The table summarizes the maximum shift of a host atom and defect formation energy computed for 9 carbon vacancies in crystals that contain carbon, using the PET-OMAD-S method as implemented in UPET.

| crystal | crystal structure | defect | max. shift of a host atom (Å) | defect formation energy (eV) |
|---|---|---|---|---|
| Hf8C5 | R-3m | C vacancy (site 1 of 3), cell of 25 atoms | 0.053 | 2.858 |
| NbSiC2 | R3m | C vacancy (3-fold site), cell of 27 atoms | 0.329 | 1.381 |
| Hf3TiC2N2 | P4mm | C vacancy (next to 5 Hf and 1 Ti), cell of 31 atoms | 0.132 | 1.871 |
| HfTiCN | R-3m | C vacancy, cell of 31 atoms | 0.079 | 1.585 |
| TiSiC2 | P6_3mc | C vacancy (next to 3 Si and 1 Ti), cell of 31 atoms | 0.173 | 1.040 |
| Nb2CN | R-3m | C vacancy, cell of 27 atoms | 0.043 | 0.751 |
| TaSiC2 | R3m | C vacancy (next to 3 Si and 1 Ta), cell of 27 atoms | 0.359 | 1.369 |
| Ti2C | Fd-3m | C vacancy, cell of 23 atoms | 0.050 | 3.051 |
| Si5GeSnC5 | P3m1 | C vacancy (site 3 of 5), cell of 35 atoms | 0.717 | 2.711 |

The defect formation energies are not ordered in any evident manner by the maximum shifts of a host atom. The maximum shifts of a host atom range from 0.043 Å for the C vacancy in Nb2CN to 0.717 Å for the C vacancy in Si5GeSnC5.

The defects are treated as neutral, and their energies refer to atoms exchanged with the pure elements.